Below are 6 crystals that contain germanium. Their density, volume per atom and formation energy come from calculations with optB86b-vdW, run in VASP 6.6.1. Keep in mind that the mean atomic mass is fixed by the formula. It is not an outcome of the calculations.

```
crystal,mean atomic mass (u),density (g/cm³),volume per atom (Å³),formation energy (eV/atom)
W2SiGeO8 (Cmm2),49.70,8.240,10.015,-2.07
Co2Ni2Si3Ge (Pm),49.02,6.667,12.209,-0.46
Cr6GeSn (P-6m2),62.91,7.984,13.085,0.19
PtMoGe (I4mm),121.22,12.965,15.526,-0.08
Pt4SiGe (C2/m),146.84,15.051,16.200,-0.51
GePb2C (P3m1),124.76,8.488,24.407,0.97
```

Pt4SiGe has the highest density in the table, 15.051 g/cm³. At the other end, Co2Ni2Si3Ge has the lowest density, 6.667 g/cm³. Compare the columns for mean atomic mass and density. Where the mean atomic mass is higher, the density is mostly higher too. The tendency does not hold everywhere. Take Cr6GeSn and W2SiGeO8. The mean atomic mass of Cr6GeSn is 62.91 u and that of W2SiGeO8 is 49.70 u, so Cr6GeSn has the higher mean atomic mass. Even so, the density of Cr6GeSn is lower than that of W2SiGeO8, 7.984 g/cm³ compared with 8.240 g/cm³. The atoms of Cr6GeSn are heavier than those of W2SiGeO8, yet Cr6GeSn is the less dense of the two. The reason is that they take up more room, 13.085 Å³ per atom against 10.015 Å³. Density is the mean atomic mass divided by the volume per atom, so the extra room more than makes up for the heavier atoms.